### Fermi velocity and net spin moment per atom of selected crystals that contain platinum

For 14 crystals that contain platinum, the Fermi velocity and net spin moment per atom given below were computed with SIESTA 5.4.2 at the WC level. The crystal structures entering these calculations had been optimized with PBEsol. Values of the mean atomic mass follow from the formula of each crystal and are not calculation results.

| crystal | structure | mean Fermi velocity (×10⁵ m/s) | net moment per atom (μB) | mean atomic mass (u) |
|---|---|---|---|---|
| CoNi2Pt | Cmmm | 2.532 | 0.851 | 92.8 |
| Mn2CuPt | F-43m | 2.539 | 1.809 | 92.1 |
| CoCu2Pt | Pmmm | 2.547 | 0.509 | 95.3 |
| Ni3Pt | Cu3Au type | 2.613 | 0.601 | 92.8 |
| CoCuPt2 | I-4m2 | 2.671 | 0.590 | 128.2 |
| Ni2Pt | CdI2 type | 2.887 | 0.535 | 104.2 |
| CoNiPt2 | I-4m2 | 2.900 | 0.804 | 126.9 |
| Fe2CoPt | Pmmm | 3.024 | 1.841 | 91.4 |
| FeCoPt2 | I-4m2 | 3.061 | 1.351 | 126.2 |
| Fe3Pt | Cu3Au type | 3.269 | 2.094 | 90.7 |
| NiPt2 | CdI2 type | 3.374 | 0.444 | 149.6 |
| Fe2NiPt | Pmmm | 4.272 | 1.632 | 91.4 |
| FePt | R-3m | 4.411 | 1.599 | 125.5 |
| Fe2PdPt | Pmmm | 4.479 | 1.650 | 103.3 |

Crystals with a higher mean atomic mass tend to have a smaller net spin moment per atom. One departure from the trend concerns CoNiPt2 and CoCu2Pt: the mean atomic mass of CoNiPt2 is higher (126.9 u versus 95.3 u), yet its net spin moment per atom (0.804 μB) is larger than that of CoCu2Pt (0.509 μB). Similarly, FePt and Ni3Pt depart from the trend: although the mean atomic mass of FePt is higher (125.5 u compared with 92.8 u), its net spin moment per atom is larger (1.599 μB versus 0.601 μB).